Results for crystals of space group Immm: density, density of states near the Fermi level and volume per atom

The table lists the density, density of states near the Fermi level and volume per atom of 13 crystals of space group Immm, calculated with PBEsol in Quantum ESPRESSO.

<table>
<tr><th>crystal</th><th>density (g/cm³)</th><th>DOS within 0.2 eV of the Fermi level (states/eV per atom)</th><th>volume per atom (Å³)</th></tr>
<tr><td>MgAlB4</td><td>2.95</td><td>0.133</td><td>8.9</td></tr>
<tr><td>Ti2NiSi6</td><td>3.97</td><td>0.572</td><td>15.0</td></tr>
<tr><td>Ba3Al2Si2</td><td>4.09</td><td>0.556</td><td>30.3</td></tr>
<tr><td>V2NiSi6</td><td>4.34</td><td>0.470</td><td>14.0</td></tr>
<tr><td>TiVSi2</td><td>4.80</td><td>0.634</td><td>13.4</td></tr>
<tr><td>Cr3P4</td><td>5.59</td><td>0.545</td><td>11.9</td></tr>
<tr><td>Ba3Al2Pb2</td><td>5.86</td><td>0.386</td><td>35.6</td></tr>
<tr><td>ZrTi4N5</td><td>5.95</td><td>0.393</td><td>9.8</td></tr>
<tr><td>Ti2MoN3</td><td>6.84</td><td>0.449</td><td>9.5</td></tr>
<tr><td>Zr2HfTi2N5</td><td>8.10</td><td>0.378</td><td>10.8</td></tr>
<tr><td>Zr3Hf2C2N3</td><td>9.65</td><td>0.250</td><td>12.0</td></tr>
<tr><td>ZrHf2C3</td><td>10.80</td><td>0.145</td><td>12.4</td></tr>
<tr><td>AgPt2SbO4</td><td>10.86</td><td>0.858</td><td>13.1</td></tr>
</table>

The highest density in the table belongs to AgPt2SbO4, the lowest density to MgAlB4. The volume per atom does not follow the density in any recognisable way within this table. Mean atomic mass in u, divided by volume per atom in Å³ and multiplied by 1.6605, gives the density in g/cm³. Although the density of Ba3Al2Pb2 (5.86 g/cm³) is close to that of ZrTi4N5 (5.95 g/cm³), their volumes per atom differ clearly, at 35.6 Å³ and 9.8 Å³. Averaged over the 3 crystals that contain hafnium, the density is 9.52 g/cm³. Over the remaining crystals it is 5.53 g/cm³. Whether every one of these crystals can actually be made is not settled by such calculations. Some are known only on paper.